Calculations with LDA in Quantum ESPRESSO provide the formation energy and band gap of 12 crystals that contain germanium, which are given in the table below. The mean atomic mass follows from the formula and is therefore not a calculated result.

```
crystal,structure,formation energy (eV/atom),band gap (eV),mean atomic mass (u)
ZrPdGe,half-Heusler,-0.854,0.7,90.1
Hf2GeSnO8,Immm,-2.923,2.1,56.4
GeF2,P2_12_12_1,-2.227,3.9,36.9
ZrCo6Si4Ge2,P3m1,-0.615,0.0,54.0
HfTiGeO6,P3m1,-2.811,1.5,43.9
WMoSiGe,Pmm2,-0.116,0.0,95.1
SiGe3Sn,R3m,0.064,0.0,72.9
Cr3Ge,Pm-3n,-0.182,0.0,57.2
GePbO4,Pmn2_1,-1.507,0.2,57.3
TiGeO4,Cmmm,-2.733,1.2,30.7
Mg2SiGeN4,Pc,-1.204,3.6,25.7
Si3Ge3N8,R3,-0.857,3.2,29.6
```

On the whole, the crystals with the larger band gap are those with the lower mean atomic mass. ZrPdGe and ZrCo6Si4Ge2 form an exception: with band gap values of 0.7 eV and 0.0 eV, the mean atomic mass of ZrPdGe (90.1 u) is higher than that of ZrCo6Si4Ge2 (54.0 u). Comparing Hf2GeSnO8 with TiGeO4 yields one more exception: the band gap is larger for Hf2GeSnO8 (2.1 eV) than for TiGeO4 (1.2 eV), but the mean atomic mass of Hf2GeSnO8 (56.4 u) is higher than that of TiGeO4 (30.7 u).

With LDA, calculated band gaps usually come out smaller than the measured values. Calculations such as these say nothing about whether each crystal can be made, and some of the crystals exist only on paper.